# Calculated formation energy, density and volume per atom of crystals that contain tin

Calculations with PBEsol in VASP supply the formation energy, density and volume per atom of 8 crystals that contain tin, and these values make up the table below.

| crystal | structure | formation energy (eV/atom) | density (g/cm³) | volume per atom (Å³) |
|---|---|---|---|---|
| In2CuAu4Sn | Pmm2 | −0.090 | 12.9 | 19.3 |
| Pd3Sn | Fm-3m | −0.483 | 11.5 | 15.8 |
| InCuSn | I4mm | 0.082 | 8.2 | 20.2 |
| Ba2FeSnO6 | Cmmm | −2.133 | 6.9 | 13.2 |
| Cu2HgSnTe4 | Ama2 | −0.104 | 6.7 | 29.5 |
| Rb2Sn2Pb2O7 | P-3 | −1.473 | 5.6 | 21.4 |
| Zr3Ge4Sn2C | Imm2 | 0.309 | 5.4 | 25.1 |
| Cs2SnPbBr6 | P4/mmm | −1.376 | 4.5 | 39.5 |

In most cases, the crystals whose density is higher are those whose volume per atom is smaller. Consider, as a counterexample, In2CuAu4Sn and Ba2FeSnO6. The density is 12.9 g/cm³ for In2CuAu4Sn and 6.9 g/cm³ for Ba2FeSnO6, whereas the volume per atom is 19.3 Å³ and 13.2 Å³, so the volume per atom of In2CuAu4Sn is larger despite its higher density. Although the volume per atom of In2CuAu4Sn exceeds that of Ba2FeSnO6, In2CuAu4Sn has the higher density. This follows from the mean atomic mass, which is 150 u for In2CuAu4Sn and only 55 u for Ba2FeSnO6. Density being mean atomic mass over volume per atom, the heavier atoms more than offset the larger volume. The highest density in the table belongs to In2CuAu4Sn (12.9 g/cm³), the lowest to Cs2SnPbBr6 (4.5 g/cm³).